For 6 crystals of four elements, we compute the density of states near the Fermi level and formation energy with LDA, using GPAW, and collect the results in the table below.

| crystal | structure | DOS within 0.2 eV of the Fermi level (states/eV per atom) | formation energy (eV/atom) |
|---|---|---|---|
| BaScAg2Sb4 | P4mm | 0.55 | -0.53 |
| TaWCN | R3m | 0.32 | -0.56 |
| TiNbVN3 | Imm2 | 0.55 | -1.64 |
| TiTaCuRu | P4mm | 0.57 | -0.24 |
| VCo2MoAs4 | P-6m2 | 0.52 | -0.40 |
| LiCdCo4Au2 | Pmmm | 1.19 | 0.34 |

The formation energy and the density of states near the Fermi level mostly rise together: a higher formation energy usually comes with a higher density of states near the Fermi level. VCo2MoAs4 does not follow this trend. Its formation energy is higher than that of TiNbVN3 (-0.40 eV/atom against -1.64 eV/atom), but its density of states near the Fermi level is lower (0.52 states/eV per atom against 0.55 states/eV per atom). The highest density of states near the Fermi level we find is that of LiCdCo4Au2, 1.19 states/eV per atom, and the lowest density of states near the Fermi level is that of TaWCN, 0.32 states/eV per atom.